Calculated substitution energy, change in volume per atom and distance to the site's neighbours of point defects in crystals that contain indium

The table below lists the substitution energy, change in volume per atom and distance to the site's neighbours of 7 point defects in crystals that contain indium, all of which were calculated with MACE-MPA-0+D3(BJ) in MACE 0.3.16.

| crystal | crystal structure | defect | substitution energy (eV) | change in volume (%) | mean distance to neighbours (Å) |
|---|---|---|---|---|---|
| InSbS | C2/m | Se-doped, cell of 36 atoms | 0.2 | 0.34 | 2.694 |
| InTe | P6_3/mmc | Zn-doped, cell of 32 atoms | 0.3 | -0.51 | 2.668 |
| Ga3InTeSe3 | P3m1 | P-doped, cell of 32 atoms | 1.4 | -0.31 | 2.484 |
| Ga4In2AsP5 | Cm | Sn-doped, cell of 24 atoms | 0.4 | -0.61 | 2.535 |
| GaIn3Se3S | P3m1 | Cd-doped, +3% biaxial strain in the (0001) plane, cell of 32 atoms | 0.5 | -0.13 | 2.697 |
| Al2In2Sb3As | Pmm2 | Ti-doped, cell of 32 atoms | 0.7 | -1.02 | 2.604 |
| InSe | R3m | Sr-doped, cell of 28 atoms | -1.7 | 4.16 | 3.002 |

- At the upper end of the substitution energy values stands P-doped Ga3InTeSe3 with 1.4 eV, and at the lower end stands Sr-doped InSe with -1.7 eV.
- Crystals with a larger distance to the site's neighbours tend to have a lower substitution energy, although the trend is not strict.
- An exception to the trend appears when Cd-doped GaIn3Se3S is compared with Zn-doped InTe. The distance to the site's neighbours of Cd-doped GaIn3Se3S, 2.697 Å, is larger than that of Zn-doped InTe, 2.668 Å, and still its substitution energy is higher, 0.5 eV against 0.3 eV.

The defect energies are for neutral defects, with atoms exchanged against the pure elements.